Band gaps in a set of crystals that contain strontium

Using DD-RSH-CAM in VASP, the band gaps were calculated for 9 crystals that contain strontium, and these values make up the table below. Before these calculations, the structures of the crystals had been relaxed with a different method, HSE06. The mean atomic mass in the table is not a result of the calculations, since it follows directly from the chemical formula.

| crystal | structure | band gap (eV) | mean atomic mass (u) |
|---|---|---|---|
| SrCaF4 | P4/mmm | 13.114 | 34 |
| SrTiO3 | R-3c | 4.257 | 37 |
| SrTiO3 | I4/mcm | 4.436 | 37 |
| SrMnTeO6 | P312 | 5.079 | 41 |
| SrNbNO2 | P4mm | 4.031 | 45 |
| SrCu2O2 | I4_1/amd | 3.970 | 49 |
| SrWO4 | I4_1/a | 7.776 | 56 |
| SrSiAs2 | I-42d | 1.363 | 66 |
| SrSe | CsCl type | 2.424 | 83 |

- Crystals with a higher mean atomic mass tend to have a smaller band gap, although this is a general tendency and not a strict rule.
- Not all crystals fit this pattern, as the case of SrWO4 and SrTiO3 (R-3c) shows: the mean atomic mass of SrWO4 is higher (56 u against 37 u), while its band gap is larger (7.776 eV against 4.257 eV).
- The band gap ranges from 1.363 eV for SrSiAs2, which has the smallest band gap, up to 13.114 eV for SrCaF4, which has the largest band gap.